## Elastic constant C11, longitudinal speed of sound and bulk modulus: crystals that contain bismuth

Each of the 12 crystals that contain bismuth in this table has its elastic constant C11, longitudinal speed of sound and bulk modulus given, calculated with MACE-MPA-0 in MACE.

```
crystal        structure  C11 (GPa)  longitudinal speed of sound (km/s)  bulk modulus (GPa)
GaAg2BiO4          P-3m1        110                                 4.1                96.4
TiAlBi2O6             R3        210                                 4.6               114.0
Lu2BiP              R-3m        107                                 3.5                70.5
NiReBi      half-Heusler        158                                 3.2               123.5
AlGa5BiAs5          P3m1         92                                 4.2                57.6
LiBiO3              R-3c        180                                 5.0               104.9
Y2Mg3Bi4           P-43m         60                                 3.0                41.2
CaLiBi      half-Heusler         49                                 3.2                30.0
ScFeBi2O6             R3        199                                 4.7               106.5
NaNdBiI           P4/mmm         60                                 3.1                35.2
GaInBi2O6             R3        218                                 4.8               130.4
AlFeBi2O6         P4/mmm        268                                 5.4               134.5
```

Crystals with a higher bulk modulus mostly have a higher elastic constant C11 too. Compare NiReBi and ScFeBi2O6. The bulk modulus of NiReBi is higher, 123.5 GPa against 106.5 GPa, but its elastic constant C11 is lower: 158 GPa against 199 GPa.